Below you will find 13 films that contain boron, each with its surface energy and mean nearest-neighbour distance. These numbers were calculated, not measured: the method is MACE-MPA-0, and the program is MACE 0.3.16.

```json
[
  {"crystal": "FeW2B2(100)", "crystal structure": "Immm", "film": "11.1 Å", "surface energy (J/m²)": 3.96, "mean nearest-neighbour distance (Å)": 2.076},
  {"crystal": "NbB(001)", "crystal structure": "Cmcm", "film": "9.5 Å", "surface energy (J/m²)": 2.88, "mean nearest-neighbour distance (Å)": 2.070},
  {"crystal": "CoNiB(110)", "crystal structure": "Fmmm", "film": "5.4 Å", "surface energy (J/m²)": 2.87, "mean nearest-neighbour distance (Å)": 2.040},
  {"crystal": "VReB4(11-20)", "crystal structure": "P-6m2", "film": "4.3 Å", "surface energy (J/m²)": 2.81, "mean nearest-neighbour distance (Å)": 1.862},
  {"crystal": "Nb3B2(100)", "crystal structure": "P4/mbm", "film": "9.2 Å", "surface energy (J/m²)": 2.65, "mean nearest-neighbour distance (Å)": 2.160},
  {"crystal": "Fe3NiB2(110)", "crystal structure": "Fmm2", "film": "7.2 Å", "surface energy (J/m²)": 2.65, "mean nearest-neighbour distance (Å)": 2.067},
  {"crystal": "FeCoB2(010)", "crystal structure": "Amm2", "film": "8.6 Å", "surface energy (J/m²)": 2.64, "mean nearest-neighbour distance (Å)": 1.929},
  {"crystal": "FeNiB2(010)", "crystal structure": "Amm2", "film": "5.8 Å", "surface energy (J/m²)": 2.58, "mean nearest-neighbour distance (Å)": 1.924},
  {"crystal": "Al2BN3(100)", "crystal structure": "Cmc2_1", "film": "8.9 Å", "surface energy (J/m²)": 2.36, "mean nearest-neighbour distance (Å)": 1.687},
  {"crystal": "CrFeB8(110)", "crystal structure": "P2/m", "film": "5.0 Å", "surface energy (J/m²)": 1.97, "mean nearest-neighbour distance (Å)": 1.751},
  {"crystal": "LaNiBP(100)", "crystal structure": "P4/nmm", "film": "6.0 Å", "surface energy (J/m²)": 1.11, "mean nearest-neighbour distance (Å)": 2.160},
  {"crystal": "B3AsN2(100)", "crystal structure": "Imm2", "film": "4.3 Å", "surface energy (J/m²)": 0.28, "mean nearest-neighbour distance (Å)": 1.626},
  {"crystal": "InBSb2(11-20)", "crystal structure": "P3m1", "film": "8.1 Å", "surface energy (J/m²)": 0.16, "mean nearest-neighbour distance (Å)": 2.408}
]
```

The surface energy runs from 0.16 J/m² for InBSb2(11-20) up to 3.96 J/m² for FeW2B2(100). If you compare the mean nearest-neighbour distance with the surface energy, no clear pattern shows up in this table.